### Crystals of two elements: Fermi velocities

For 18 crystals of two elements we calculated the Fermi velocities with WC in FLEUR. The values are set out in the following table. The crystal structures were relaxed beforehand with PBEsol. The mean atomic mass column comes from the formula alone and involves no calculation.

| crystal | structure | mean atomic mass (u) | mean Fermi velocity (×10⁵ m/s) |
|---|---|---|---|
| ZnAg | P4/mmm | 86.6 | 14.33 |
| Mg2Ag | I4/mmm | 52.2 | 11.74 |
| LiAl3 | Cu3Au type | 22.0 | 11.55 |
| AlPt | CsCl type | 111.0 | 10.11 |
| ZrO | rock salt | 53.6 | 8.06 |
| YSn3 | Cu3Au type | 111.3 | 7.19 |
| LuAu | CsCl type | 186.0 | 7.19 |
| SrSi2 | P6/mmm | 47.9 | 6.22 |
| Nb2W | Fmmm | 123.2 | 5.86 |
| CuW | P4/mmm | 123.7 | 5.05 |
| NiSe | NiAs type | 68.8 | 4.26 |
| TaAl2 | P6/mmm | 78.3 | 4.09 |
| TiIn2 | I4/mmm | 92.5 | 3.82 |
| CoSi2 | P6/mmm | 38.4 | 3.60 |
| TiNi | CsCl type | 53.3 | 3.48 |
| FeSi | NiAs type | 42.0 | 3.21 |
| Ta2Ni | antifluorite | 140.2 | 3.19 |
| ZrH2 | fluorite | 31.1 | 2.61 |

Of the crystals listed, ZnAg has the highest Fermi velocity (14.33 ×10⁵ m/s) and ZrH2 the lowest (2.61 ×10⁵ m/s). For this set of crystals, knowing the mean atomic mass gives little guide to the Fermi velocity. The 3 crystals that contain nickel have a mean Fermi velocity of 3.64 ×10⁵ m/s, against 6.98 ×10⁵ m/s for the remainder.